Crystals of space group Pm compared by shear modulus, bulk modulus, minimum optical phonon frequency and volume per atom

The table covers 17 crystals of space group Pm. Each row gives shear modulus, bulk modulus, minimum optical phonon frequency and volume per atom as calculated with MACE-MPA-0, using MACE 0.3.16.

```json
[
  {"crystal": "Pd4SiGe3", "shear modulus (GPa)": 44, "bulk modulus (GPa)": 116.0, "min. optical phonon at Γ (cm⁻¹)": 81.3, "volume per atom (Å³)": 15.99},
  {"crystal": "ZrNb3C2N2", "shear modulus (GPa)": 87, "bulk modulus (GPa)": 290.7, "min. optical phonon at Γ (cm⁻¹)": 119.3, "volume per atom (Å³)": 11.69},
  {"crystal": "CrCo2NiB4", "shear modulus (GPa)": 121, "bulk modulus (GPa)": 269.0, "min. optical phonon at Γ (cm⁻¹)": 143.2, "volume per atom (Å³)": 7.99},
  {"crystal": "Al2GaSbN4", "shear modulus (GPa)": 29, "bulk modulus (GPa)": 127.5, "min. optical phonon at Γ (cm⁻¹)": 78.8, "volume per atom (Å³)": 12.95},
  {"crystal": "CoNi6IrSi8", "shear modulus (GPa)": 76, "bulk modulus (GPa)": 171.7, "min. optical phonon at Γ (cm⁻¹)": 88.2, "volume per atom (Å³)": 12.34},
  {"crystal": "Ga5In3N8", "shear modulus (GPa)": 72, "bulk modulus (GPa)": 127.2, "min. optical phonon at Γ (cm⁻¹)": 92.3, "volume per atom (Å³)": 13.15},
  {"crystal": "CoPd3SiGe3", "shear modulus (GPa)": 50, "bulk modulus (GPa)": 130.2, "min. optical phonon at Γ (cm⁻¹)": 82.6, "volume per atom (Å³)": 15.16},
  {"crystal": "Li4Hg2SiGeO8", "shear modulus (GPa)": 35, "bulk modulus (GPa)": 72.1, "min. optical phonon at Γ (cm⁻¹)": 49.7, "volume per atom (Å³)": 12.21},
  {"crystal": "Y2SiGeO7", "shear modulus (GPa)": 53, "bulk modulus (GPa)": 101.0, "min. optical phonon at Γ (cm⁻¹)": 90.5, "volume per atom (Å³)": 13.83},
  {"crystal": "CoNi2AuGe4", "shear modulus (GPa)": 42, "bulk modulus (GPa)": 112.1, "min. optical phonon at Γ (cm⁻¹)": 64.8, "volume per atom (Å³)": 14.83},
  {"crystal": "AlGa2BAs4", "shear modulus (GPa)": 34, "bulk modulus (GPa)": 69.9, "min. optical phonon at Γ (cm⁻¹)": 66.5, "volume per atom (Å³)": 21.22},
  {"crystal": "Mg2Hg2TeSe3", "shear modulus (GPa)": 14, "bulk modulus (GPa)": 39.5, "min. optical phonon at Γ (cm⁻¹)": 20.3, "volume per atom (Å³)": 30.60},
  {"crystal": "NiAu2PtSi4", "shear modulus (GPa)": 25, "bulk modulus (GPa)": 93.7, "min. optical phonon at Γ (cm⁻¹)": 34.4, "volume per atom (Å³)": 16.56},
  {"crystal": "Ti4Ni3RuSi4", "shear modulus (GPa)": 80, "bulk modulus (GPa)": 166.0, "min. optical phonon at Γ (cm⁻¹)": 116.5, "volume per atom (Å³)": 13.61},
  {"crystal": "TiNi2PdGe4", "shear modulus (GPa)": 32, "bulk modulus (GPa)": 112.8, "min. optical phonon at Γ (cm⁻¹)": 81.5, "volume per atom (Å³)": 15.31},
  {"crystal": "Ga5InAs3P3", "shear modulus (GPa)": 36, "bulk modulus (GPa)": 70.7, "min. optical phonon at Γ (cm⁻¹)": 56.0, "volume per atom (Å³)": 23.17},
  {"crystal": "Cd2Sn2SeS3", "shear modulus (GPa)": 19, "bulk modulus (GPa)": 59.5, "min. optical phonon at Γ (cm⁻¹)": 45.7, "volume per atom (Å³)": 23.69}
]
```

On the whole, the shear modulus rises with the minimum optical phonon frequency: where the minimum optical phonon frequency is higher, the shear modulus tends to be higher too. Against this tendency, TiNi2PdGe4 has a higher minimum optical phonon frequency than CoNi2AuGe4 (81.5 cm⁻¹ against 64.8 cm⁻¹) and yet a lower shear modulus (32 GPa against 42 GPa). CrCo2NiB4 has the highest minimum optical phonon frequency in the table, 143.2 cm⁻¹, and Mg2Hg2TeSe3 the lowest, 20.3 cm⁻¹. Whether all of these crystals can be made is not something these calculations show, and some exist only on paper.